For 17 crystals that contain arsenic, the formation energy and volume per atom were calculated in GPAW with PBEsol. The results are tabulated here. The column of mean atomic mass comes from the chemical formula alone.

\begin{tabular}{lrrrr}
\hline
crystal & structure & mean atomic mass (u) & formation energy (eV/atom) & volume per atom (Å³) \\
\hline
Rh4SnAs & R-3m & 100.9 & -0.261 & 16.7 \\
ZnSn5BiAsP2 & Amm2 & 100.5 & 0.139 & 25.7 \\
Y4As2Te3 & P-6m2 & 98.7 & -0.972 & 30.1 \\
SrNiWAs2 & I-4m2 & 96.0 & -0.425 & 19.6 \\
InCuAsCl & R3m & 72.2 & -0.225 & 24.6 \\
InCuAsCl & I2\_12\_12\_1 & 72.2 & -0.231 & 24.1 \\
Be2SiSnSb2As2 & P1 & 69.8 & -0.041 & 22.9 \\
Al2Ga2SbAs3 & P3m1 & 67.5 & -0.281 & 24.4 \\
TiAs & P6\_3/mmc & 61.4 & -0.983 & 16.8 \\
V6As5P & P-62m & 59.3 & -0.581 & 14.4 \\
Li4Fe4BiAs3 & P4mm & 57.1 & -0.318 & 15.1 \\
Al2In2AsP3 & Pm & 56.4 & -0.345 & 23.4 \\
ScAs2S4I & P4/mmm & 56.2 & -0.560 & 26.7 \\
FeAsS & P2\_1/c & 54.3 & -0.597 & 14.0 \\
Al3In3As2N4 & P3m1 & 52.6 & -0.253 & 16.7 \\
LiGaAs & P6\_3/mmc & 50.5 & -0.329 & 17.0 \\
K3Li3AsP & R3m & 30.5 & -0.448 & 26.9 \\
\hline
\end{tabular}

For Y4As2Te3 the volume per atom is 30.1 Å³, the largest volume per atom listed. For FeAsS it is 14.0 Å³, the smallest volume per atom listed. In this set, the volume per atom is no guide to the mean atomic mass. Rh4SnAs and LiGaAs have nearly the same volume per atom (16.7 Å³ and 17.0 Å³) but clearly different mean atomic mass (100.9 u and 50.5 u).